### Computed density and lattice parameter a for crystals with the antifluorite structure

Here we summarize SevenNet-0 calculations in SevenNet of the density and lattice parameter a for 18 crystals with the antifluorite structure.

| crystal | density (g/cm³) | a (Å) |
|---|---|---|
| Li2O | 1.96 | 4.6591 |
| Mg2Si | 1.98 | 6.3631 |
| K2Se | 2.24 | 7.7527 |
| K2O | 2.31 | 6.4703 |
| Na2Se | 2.54 | 6.8873 |
| Li2Se | 2.76 | 6.0657 |
| Rb2S | 2.80 | 7.8387 |
| Mg2Ge | 3.05 | 6.4176 |
| Rb2Se | 3.09 | 8.1302 |
| Mg2Sb | 3.47 | 6.8819 |
| Mg2Sn | 3.51 | 6.8154 |
| Mg2Pb | 5.12 | 6.9247 |
| V2Ni | 6.22 | 5.5552 |
| Cu2O | 6.82 | 5.1849 |
| Pd2Si | 8.45 | 5.7436 |
| Ga2Pt | 10.27 | 6.0037 |
| In2Pt | 10.34 | 6.4868 |
| Ta2Ni | 13.42 | 5.9272 |

Of all the crystals listed, Ta2Ni has the highest density (13.42 g/cm³) and Li2O the lowest (1.96 g/cm³). Knowing the lattice parameter a of a crystal here tells you little about its density. In the series Li2Se 2.76 g/cm³, Na2Se 2.54 g/cm³, K2Se 2.24 g/cm³, Rb2Se 3.09 g/cm³, with one element changing down its group, the density does not follow a single direction.